Crystals that contain chlorine: volume per atom, band gap and density

The volume per atom, band gap and density of 8 crystals that contain chlorine were calculated with PBE, using VASP, and are collected in the table.

| crystal | volume per atom (Å³) | band gap (eV) | density (g/cm³) |
|---|---|---|---|
| Zn2PCl (P-4m2) | 25.80 | 0.200 | 3.2 |
| Cs2CdCl3F (I4mm) | 33.13 | 3.284 | 3.6 |
| K2AgCl3 (I4/mmm) | 28.75 | 2.452 | 2.8 |
| Na2ICl (P4/mmm) | 29.38 | 4.029 | 2.9 |
| FeCl3 (ReO3 type) | 26.80 | 0.666 | 2.5 |
| Au6TeSCl2 (C2) | 23.91 | 0.000 | 9.8 |
| Ag2Cl3 (R-3c) | 23.60 | 0.000 | 4.5 |
| Ni3Sn2PCl (R3m) | 16.97 | 0.000 | 6.7 |

The largest volume per atom belongs to Cs2CdCl3F (33.13 Å³) and the smallest to Ni3Sn2PCl (16.97 Å³). There is a general tendency for the volume per atom to increase with the band gap. Na2ICl and Cs2CdCl3F go against this: Na2ICl has the larger band gap (4.029 eV against 3.284 eV), yet its volume per atom is smaller (29.38 Å³ against 33.13 Å³).